### Crystals of space group Fm-3m that contain bromine compared by density and volume per atom

Collected here are 17 crystals of space group Fm-3m that contain bromine together with their density and volume per atom, as calculated in VASP with PBEsol.

```
crystal     density (g/cm³)  volume per atom (Å³)
Cs3ScBr6              3.655                 41.94
Cs3SbBr6              3.678                 45.14
K2GaTlBr6             4.018                 34.38
Cs3LaBr6              3.482                 48.50
Cs2RbAsBr6            3.860                 38.96
Na6BrClO2             2.571                 18.42
Cs2YCuBr6             4.728                 31.53
Li6Br3N               2.801                 17.51
CsRbCd2Br6            4.676                 32.77
Rb2SbBr6              4.287                 33.23
Na3YBr6               3.130                 33.81
Ag6Br3N               7.043                 21.24
Cs2CdHgBr6            5.232                 33.59
CsTlBr3               5.005                 38.28
K2CrAgBr6             4.167                 28.59
Cs3YBr6               3.562                 45.09
Cs2ZrBr6              4.414                 34.96
```

Among these crystals, Li6Br3N has the smallest volume per atom, 17.51 Å³, and Cs3LaBr6 the largest, 48.50 Å³. Sorting the crystals by volume per atom leaves their density without any recognisable pattern. Throughout, density is taken as the mean atomic mass divided by the volume per atom, where a mass in u and a volume in Å³ give g/cm³ after multiplication by 1.6605. Although the volume per atom of Na3YBr6 (33.81 Å³) is close to that of Cs2CdHgBr6 (33.59 Å³), their densities differ clearly: 3.130 g/cm³ against 5.232 g/cm³.